The values below were calculated, not measured. They cover longitudinal speed of sound, transverse speed of sound and Young's modulus for 19 crystals of space group P2_1 and were obtained with MACE-MPA-0 in MACE.

```
crystal,longitudinal speed of sound (km/s),transverse speed of sound (km/s),Young's modulus (GPa)
HfSi2GeO8,3.810,2.35,43.19
MgCd2Se2S,3.844,1.86,40.86
HfSiN2O,4.262,2.47,81.14
Fe2BSb,4.575,2.15,91.24
RhIrSb2Se2,4.832,2.70,175.47
Al2CuPt,4.954,2.40,142.58
HfNbNO3,5.906,3.17,207.48
CoPdSi2,6.035,2.73,152.36
LuNbO4,6.114,3.23,208.74
TaVO4,6.222,3.25,212.22
YNbO4,6.266,3.41,162.97
ZrNbO4,6.606,3.46,185.13
FeMoSi2,6.617,3.67,228.42
Al2CoNi,6.735,3.75,210.50
ZrNbNO3,7.041,3.78,213.37
TiNbNO3,7.075,3.72,190.47
SiGeN2O,7.113,4.36,165.56
NbAlO4,7.766,4.03,213.18
SiAsPO7,7.955,4.62,205.82
```

On the whole, a higher transverse speed of sound went with a higher Young's modulus in this table. Against this tendency, SiGeN2O had a higher transverse speed of sound than TaVO4 (4.36 km/s and 3.25 km/s) but a lower Young's modulus (165.56 GPa and 212.22 GPa). With one element moving down its group, as in TiNbNO3 190.47 GPa, ZrNbNO3 213.37 GPa, HfNbNO3 207.48 GPa, the Young's modulus showed no steady trend. Of the crystals listed, 3 contain hafnium. Their mean Young's modulus was 110.60 GPa, that of the others 174.93 GPa.